# Young's modulus, bulk modulus, Poisson's ratio and longitudinal speed of sound across a set of crystals of space group Amm2

Below are the Young's modulus, bulk modulus, Poisson's ratio and longitudinal speed of sound of 16 crystals of space group Amm2. All values come from calculations with MACE-MPA-0 in MACE.

| crystal | Young's modulus (GPa) | bulk modulus (GPa) | Poisson's ratio | longitudinal speed of sound (km/s) |
|---|---|---|---|---|
| SnPbBiSbCl2O4 | 40 | 35.88 | 0.31 | 2.9 |
| La2Ag3Pt3 | 60 | 73.46 | 0.36 | 3.0 |
| PdPt5Ge3 | 92 | 186.45 | 0.42 | 3.9 |
| LiNi3Cu3Ge | 114 | 126.20 | 0.35 | 4.8 |
| MgSnSeC | 75 | 70.05 | 0.32 | 4.8 |
| Fe3NiPdPt | 197 | 177.01 | 0.31 | 5.0 |
| SrTi2SnO6 | 107 | 69.94 | 0.25 | 5.2 |
| MnAl2Re3 | 283 | 225.48 | 0.29 | 5.3 |
| Co9Cu | 221 | 185.98 | 0.30 | 5.8 |
| ZrHfCo4Si2Ge2 | 208 | 171.53 | 0.30 | 5.8 |
| TaWSi2Ge2 | 322 | 190.78 | 0.22 | 5.9 |
| Co7Rh | 246 | 206.77 | 0.30 | 6.0 |
| ZrHfCo4Si3Ge | 234 | 180.80 | 0.28 | 6.2 |
| Al7Co4CuRh2 | 231 | 183.20 | 0.29 | 6.8 |
| Zr3HfTi2N6 | 331 | 264.98 | 0.29 | 7.5 |
| Zr3VCN3 | 308 | 226.89 | 0.27 | 7.6 |

Taken over the whole table, a higher Young's modulus is mostly found together with a higher longitudinal speed of sound. Compare Al7Co4CuRh2 and MnAl2Re3. Although the longitudinal speed of sound of Al7Co4CuRh2 is higher (6.8 km/s against 5.3 km/s), its Young's modulus (231 GPa) is lower than the 283 GPa of MnAl2Re3. Another exception is ZrHfCo4Si3Ge compared with TaWSi2Ge2. Although the longitudinal speed of sound of ZrHfCo4Si3Ge is higher (6.2 km/s versus 5.9 km/s), its Young's modulus (234 GPa) is lower than that of TaWSi2Ge2 (322 GPa). Among these crystals, Zr3HfTi2N6 has the highest Young's modulus, at 331 GPa, while SnPbBiSbCl2O4 has the lowest, at 40 GPa. Although the longitudinal speed of sound of SrTi2SnO6 (5.2 km/s) is close to that of MnAl2Re3 (5.3 km/s), the Young's moduli are clearly apart, 107 GPa and 283 GPa.